For 11 crystals that contain arsenic, the effective hole mass, effective electron mass and band gap given here were obtained from LDA calculations carried out with CP2K 2026.2.

```json
[
  {"crystal": "Ga2B2AsN3", "structure": "Pmm2", "hole mass (mₑ)": 1.07, "electron mass (mₑ)": 0.526, "band gap (eV)": 1.1},
  {"crystal": "PbSbAsO6", "structure": "P-31c", "hole mass (mₑ)": 0.64, "electron mass (mₑ)": 0.359, "band gap (eV)": 1.7},
  {"crystal": "CaMg2As2", "structure": "P-3m1", "hole mass (mₑ)": 0.23, "electron mass (mₑ)": 0.340, "band gap (eV)": 1.3},
  {"crystal": "Al6AsP5", "structure": "C222", "hole mass (mₑ)": 0.32, "electron mass (mₑ)": 0.308, "band gap (eV)": 1.4},
  {"crystal": "CaAlAsO", "structure": "P6_3mc", "hole mass (mₑ)": 0.33, "electron mass (mₑ)": 0.304, "band gap (eV)": 2.1},
  {"crystal": "Al6Sb3As2P", "structure": "Pm", "hole mass (mₑ)": 0.30, "electron mass (mₑ)": 0.271, "band gap (eV)": 0.6},
  {"crystal": "CaInAsO", "structure": "P6_3mc", "hole mass (mₑ)": 0.20, "electron mass (mₑ)": 0.129, "band gap (eV)": 0.8},
  {"crystal": "YAlGa2As4", "structure": "Pm", "hole mass (mₑ)": 0.72, "electron mass (mₑ)": 0.080, "band gap (eV)": 0.4},
  {"crystal": "Ga7As2P3N2", "structure": "Cm", "hole mass (mₑ)": 0.13, "electron mass (mₑ)": 0.072, "band gap (eV)": 0.4},
  {"crystal": "AlIn3As2P2", "structure": "Cm", "hole mass (mₑ)": 0.10, "electron mass (mₑ)": 0.046, "band gap (eV)": 0.5},
  {"crystal": "Al2Ga5InAs8", "structure": "Cm", "hole mass (mₑ)": 0.11, "electron mass (mₑ)": 0.042, "band gap (eV)": 0.6}
]
```

There is a general tendency for the effective electron mass to be larger in crystals whose band gap is larger. The tendency does not hold for every pair. CaAlAsO has the larger band gap (2.1 eV against 1.1 eV for Ga2B2AsN3), yet its effective electron mass of 0.304 mₑ is smaller than that of Ga2B2AsN3, at 0.526 mₑ. Averaged over the 3 entries that contain oxygen, the band gap is 1.5 eV, compared with 0.8 eV for the rest.